### Calculated values of longitudinal speed of sound, mean nearest-neighbour distance, transverse speed of sound and shear modulus across crystals of space group P3m1

The table that follows reports the longitudinal speed of sound, mean nearest-neighbour distance, transverse speed of sound and shear modulus of 14 crystals of space group P3m1, each calculated with MACE-MPA-0 in MACE.

\begin{tabular}{lrrrr}
\hline
crystal & longitudinal speed of sound (km/s) & mean nearest-neighbour distance (Å) & transverse speed of sound (km/s) & shear modulus (GPa) \\
\hline
In5Cu6Ag & 2.932 & 2.661 & 0.798 & 5.1 \\
AlGa2Sb2As & 4.263 & 2.578 & 2.334 & 26.6 \\
Co3PdPt2 & 4.877 & 2.576 & 2.487 & 84.3 \\
CoNiPt & 5.109 & 2.532 & 2.726 & 99.3 \\
MgZn2Se3 & 4.352 & 2.516 & 2.259 & 22.1 \\
Co2NiRh & 5.955 & 2.489 & 3.180 & 97.8 \\
Si3GeSn2 & 4.905 & 2.451 & 2.489 & 26.4 \\
Co5Pd3SiGe3 & 4.622 & 2.422 & 1.672 & 25.3 \\
NiPtSi & 4.469 & 2.346 & 2.001 & 45.4 \\
NbMoSiC & 6.417 & 2.308 & 3.018 & 66.5 \\
ZrSnC2 & 5.758 & 2.175 & 2.659 & 42.3 \\
InB2As2P & 4.845 & 2.109 & 2.380 & 28.9 \\
KLaZnH6 & 4.759 & 1.989 & 2.897 & 34.4 \\
Mg4Si3SnN8 & 7.324 & 1.846 & 3.633 & 47.2 \\
\hline
\end{tabular}

The highest longitudinal speed of sound in the table belongs to Mg4Si3SnN8 (7.324 km/s), and the lowest belongs to In5Cu6Ag (2.932 km/s). As a rule, though not without exceptions, a higher longitudinal speed of sound goes along with a higher transverse speed of sound in this set. Compare Si3GeSn2 with KLaZnH6. The longitudinal speed of sound is higher for Si3GeSn2 (4.905 km/s against 4.759 km/s), but the transverse speed of sound of Si3GeSn2 is lower (2.489 km/s against 2.897 km/s). Of the entries, 3 crystals contain tin, and their mean longitudinal speed of sound is 5.996 km/s, whereas the remaining crystals average 4.782 km/s.